### Calculated change in volume per atom, distance to the site's neighbours and density of states near the Fermi level of point defects in crystals that contain lead

Below are the calculated change in volume per atom, distance to the site's neighbours and density of states near the Fermi level of 14 point defects in crystals that contain lead. All values were obtained with r2SCAN in VASP 6.6.1.

```
crystal     crystal structure                      defect  change in volume (%)  mean distance to neighbours (Å)  DOS within 0.4 eV of the Fermi level (states/eV per atom)
Si5GePb2                 Cmm2                      25% Al                -3.300                             2.47                                                       0.19
Ag5Pb2O6                P-31m                      25% In                -2.340                             2.19                                                       0.06
NaPb3              Cu3Au type                    16.7% In                -1.937                             3.43                                                       0.43
Rh3Pb2Se2                R-3m  Mn-doped, cell of 28 atoms                -1.508                             2.93                                                       0.38
TaPbS2               P6_3/mmc                     6.25% O                -1.023                             2.09                                                       0.27
Mg2Pb            antifluorite                    12.5% Al                -1.001                             2.85                                                       0.14
Ba5Al5Pb                P-6m2  Ga-doped, cell of 33 atoms                -0.486                             2.69                                                       0.41
ZrTaPb2O6              P4/mmm                     16.7% N                -0.360                             2.08                                                       0.00
Zr5Pb3               P6_3/mcm  Mg-doped, cell of 32 atoms                -0.336                             3.10                                                       0.64
PdPb2                  I4/mcm                    12.5% Pt                 0.127                             2.98                                                       0.44
Au2PbP2                  Cmcm  Cd-doped, cell of 30 atoms                 0.867                             2.54                                                       0.31
SiGe4Sn2Pb                 Pm                      25% Bi                 2.317                             2.76                                                       0.26
TiNbPb2O6                Pmm2                     8.33% N                 3.245                             2.05                                                       0.14
Si5Ge6Pb                 P3m1                      20% Bi                12.780                             2.73                                                       0.17
```

The density of states near the Fermi level and the distance to the site's neighbours generally rise together across the table. TaPbS2 with 6.25% O and Mg2Pb with 12.5% Al run against this tendency: TaPbS2 with 6.25% O has the higher density of states near the Fermi level (0.27 states/eV per atom against 0.14 states/eV per atom), yet its distance to the site's neighbours is smaller (2.09 Å against 2.85 Å). The highest density of states near the Fermi level in the table belongs to Mg-doped Zr5Pb3, at 0.64 states/eV per atom. The lowest density of states near the Fermi level belongs to ZrTaPb2O6 with 16.7% N, at 0.00 states/eV per atom.